Calculated density and volume per atom of crystals that contain tellurium

We calculated the density and volume per atom of 10 crystals that contain tellurium. The method was PBE+D3(BJ), and the program was VASP. The results are in the table. The mean atomic mass came from the formula alone, not from the calculations.

| crystal | density (g/cm³) | volume per atom (Å³) | mean atomic mass (u) |
|---|---|---|---|
| ZrHfTa2Te8 (P2/m) | 8.6 | 26.7 | 137.70 |
| TiMo3Te4Se4 (P3m1) | 7.3 | 22.1 | 96.83 |
| Hf3V2Te10 (P-3m1) | 8.0 | 26.5 | 127.56 |
| GaSbTe2Se (R3m) | 6.5 | 27.0 | 105.13 |
| SnTeSe (C2/m) | 6.5 | 27.5 | 108.43 |
| InTe (C2/m) | 6.6 | 30.5 | 121.21 |
| TiSnTeS3 (P3m1) | 4.8 | 22.5 | 65.06 |
| Sn2TeSe2S (P2/m) | 5.9 | 26.1 | 92.50 |
| Bi3Sb3Te6SeS2 (Cm) | 7.0 | 30.0 | 126.73 |
| NbWTe2S2 (Pm) | 7.8 | 21.2 | 99.34 |

The density ranged from 4.8 g/cm³ for TiSnTeS3 to 8.6 g/cm³ for ZrHfTa2Te8. We saw a tendency in the table. Where the density was higher, the mean atomic mass was mostly higher too.

An exception appeared with TiMo3Te4Se4. Its density of 7.3 g/cm³ exceeded the 6.5 g/cm³ of SnTeSe. Its mean atomic mass of 96.83 u was nonetheless lower than that of SnTeSe, which was 108.43 u. Why was SnTeSe less dense than TiMo3Te4Se4 despite its heavier atoms? Its atoms took up more room, 27.5 Å³ against 22.1 Å³. Density is mean atomic mass divided by volume per atom, so the volume settled it. Likewise, NbWTe2S2 did not follow the pattern when set against InTe. Its density was higher: 7.8 g/cm³ compared with 6.6 g/cm³. Its mean atomic mass was nevertheless lower: 99.34 u compared with 121.21 u. The volume per atom of InTe was 30.5 Å³. For NbWTe2S2 it was 21.2 Å³. That difference explained the result. InTe had the heavier atoms but was still the less dense of the two, because density is mass per atom over volume per atom.